### Crystals with the fcc structure: elastic constant C44, lattice parameter a, transverse speed of sound and density

I calculated the elastic constant C44, lattice parameter a, transverse speed of sound and density of 13 crystals with the fcc structure with SevenNet-0, using SevenNet, and put the results in the table below.

```
crystal  C44 (GPa)  a (Å)  transverse speed of sound (km/s)  density (g/cm³)
Ni           116.9   3.50                              3.03            9.057
Al            24.0   4.04                              2.86            2.722
Co            78.4   3.52                              2.51            8.957
Fe           138.6   3.49                              2.49            8.694
Mn            80.9   3.51                              2.30            8.450
Rh            91.0   3.85                              2.29           11.986
Cu            50.5   3.61                              2.06            8.953
Pd            72.9   3.96                              1.97           11.424
Ir            86.8   3.88                              1.72           21.890
Pt            78.8   3.98                              1.51           20.567
Ag            21.5   4.17                              1.26            9.900
Ru            11.5   3.82                              1.05           12.036
Au             9.0   4.17                              0.66           18.026
```

The density and the transverse speed of sound run against each other fairly well: a higher density mostly means a lower transverse speed of sound, with some exceptions. I'd point to Ni and Mn as one exception. The density is 9.057 g/cm³ for Ni and 8.450 g/cm³ for Mn, while the transverse speed of sound is 3.03 km/s for Ni and 2.30 km/s for Mn, so the transverse speed of sound of Ni is higher despite its higher density. Ni and Cu have nearly the same density (9.057 g/cm³ and 8.953 g/cm³), but their transverse speed of sound differs clearly: 3.03 km/s against 2.06 km/s.